Crystals of three elements: lattice thermal conductivity at 300 K, minimum optical phonon frequency and band gap

We calculated the lattice thermal conductivity at 300 K, minimum optical phonon frequency and band gap of 14 crystals of three elements with r2SCAN, using the unnamed code. The results are shown in the table below. We should keep in mind that the mean atomic mass is not a calculated result. It is simply read off from the formula.

| crystal | structure | mean atomic mass (u) | lattice thermal conductivity at 300 K (W/(m K)) | min. optical phonon at Γ (cm⁻¹) | band gap (eV) |
|---|---|---|---|---|---|
| SiGe2Pb3 | P3m1 | 132 | 19 | 29.5 | 0.0 |
| GaIn5As6 | P3m1 | 91 | 16 | 29.3 | 0.0 |
| SiGe2Sn3 | P3m1 | 88 | 37 | 44.4 | 0.0 |
| GaIn5P6 | P3m1 | 69 | 40 | 36.3 | 0.8 |
| GaIn3P4 | P3m1 | 67 | 38 | 47.1 | 0.9 |
| GaIn5N6 | P3m1 | 61 | 50 | 49.0 | 0.2 |
| ZnSnN2 | I-42d | 53 | 47 | 141.4 | 0.4 |
| NaIO3 | P6_3 | 40 | 2 | 87.2 | 4.5 |
| LiIO3 | P6_3 | 36 | 2 | 95.9 | 4.3 |
| SiGe2C3 | P3m1 | 35 | 194 | 147.2 | 1.8 |
| YPO4 | I4_1/amd | 31 | 17 | 116.3 | 6.6 |
| LiNbO3 | R3c | 30 | 4 | 156.1 | 4.0 |
| ScPO4 | I4_1/amd | 23 | 17 | 124.7 | 5.2 |
| NaAlO2 | P4_12_12 | 20 | 5 | 60.3 | 4.4 |

There is a tendency in the table: where the mean atomic mass is higher, the minimum optical phonon frequency is usually lower. It is a tendency, not a strict law, so some crystals may not follow it. We can see an exception when we compare ZnSnN2 with NaAlO2. ZnSnN2 has the higher mean atomic mass (53 u against 20 u), and yet its minimum optical phonon frequency of 141.4 cm⁻¹ is higher than the 60.3 cm⁻¹ of NaAlO2. A simple series shows a clear trend. In GaIn5N6 49.0 cm⁻¹, GaIn5P6 36.3 cm⁻¹, GaIn5As6 29.3 cm⁻¹, one element is replaced by the next one down its group, and each replacement lowers the minimum optical phonon frequency.